The values in the table were not taken from experiment but calculated with r2SCAN+rVV10 in the unnamed code: they gave the maximum atomic spin moment, change in volume per atom and substitution energy of 8 point defects in crystals that contain oxygen.

| crystal | crystal structure | defect | max. spin moment of an atom (μB) | change in volume (%) | substitution energy (eV) |
|---|---|---|---|---|---|
| ScAlGaInO6 | R3 | Pb-doped, cell of 40 atoms | 0.164 | 1.4 | 7.8 |
| Mg2GeO4 | spinel | Ag-doped, cell of 56 atoms | 0.446 | 1.5 | 7.2 |
| Li3AsO4 | Pmn2_1 | N-doped, cell of 32 atoms | 0.573 | 1.0 | 5.2 |
| SnO | P4/nmm | Cu-doped, cell of 32 atoms | 0.619 | -0.3 | 1.8 |
| CaAl2O4 | P2_1/m | Ti-doped, cell of 56 atoms | 0.683 | 1.3 | 1.4 |
| LiNbO3 | R3c | Pt-doped, cell of 70 atoms | 0.712 | 1.3 | 7.3 |
| La2MgMnO6 | R-3 | Cu-doped, cell of 40 atoms | 2.588 | 0.0 | 5.0 |
| BiFeO3 | R3c | Ta-doped, cell of 40 atoms | 3.863 | -0.5 | -2.9 |

Crystals with a higher substitution energy mostly had a larger change in volume per atom as well, though the tendency was not strict. One exception was Cu-doped La2MgMnO6. Its substitution energy of 5.0 eV was higher than the 1.4 eV of Ti-doped CaAl2O4, but its change in volume per atom of 0.0 % was smaller than the 1.3 % of Ti-doped CaAl2O4. We treated the defects as neutral and referred their energies to the pure elements as the source and sink of atoms.